Crystals of three elements: densities

The following table gives the densities for 12 crystals of three elements. The values are results of PBE+D3(BJ) calculations run in CP2K 2026.2. The column for mean atomic mass requires no calculation, since it is determined by the chemical formula.

```
crystal,density (g/cm³),mean atomic mass (u)
CuAuSn2 (P-31m),9.791,124
LiInAg2 (Heusler),8.096,84
B2BiAs (P-4m2),7.526,76
ZnPb3S4 (R-3m),7.253,102
In2AgN (P4/mmm),5.878,88
Cd2TeSe (R3m),5.599,108
Cd3Se2S (Imm2),5.288,88
AlIn3As4 (R3m),5.119,84
Sn4Se3S5 (P3m1),5.073,73
In4AsP3 (P-43m),4.905,78
MgZnO2 (Pmn2_1),4.148,30
AlB7N8 (Imm2),2.352,13
```

Among the entries, CuAuSn2 has the highest density, at 9.791 g/cm³, and AlB7N8 has the lowest density, at 2.352 g/cm³. The mean atomic mass and the density show a broad tendency to go together. Crystals with a higher mean atomic mass mostly also have a higher density. Against this tendency, Cd2TeSe has a higher mean atomic mass than LiInAg2 (108 u and 84 u) but a lower density (5.599 g/cm³ and 8.096 g/cm³). Cd2TeSe is less dense than LiInAg2 even though its atoms are heavier. The reason is that they take up more room, with a volume per atom of 31.99 Å³ against 17.30 Å³.